Calculated with PBE in GPAW: formation energies for 11 crystals of space group P3m1. The mean atomic mass is fixed by the formula and is not a result of the runs.

| crystal | formation energy (eV/atom) | mean atomic mass (u) |
|---|---|---|
| GePb3C2 | 1.1330 | 119.7 |
| Si5Ge3PbC3 | 0.4904 | 50.1 |
| B2AsN | 0.1956 | 27.6 |
| TiAlCu | -0.0748 | 46.1 |
| Cu6Te2SeS3 | -0.1073 | 67.6 |
| HfW2Mo3C6 | -0.1661 | 75.5 |
| MnCdTe2 | -0.2508 | 105.6 |
| Li6GaIn5 | -0.2828 | 57.1 |
| Al3NiAg | -0.3047 | 49.5 |
| Cd6Te2SeS3 | -0.5525 | 92.1 |
| KTlSnF6 | -2.4912 | 52.9 |

The highest formation energy belongs to GePb3C2 (1.1330 eV/atom), the lowest formation energy to KTlSnF6 (-2.4912 eV/atom). Mean atomic mass and formation energy are not clearly related here. Mean formation energy: 0.4858 eV/atom for the 3 crystals that contain carbon, -0.4836 eV/atom for the others.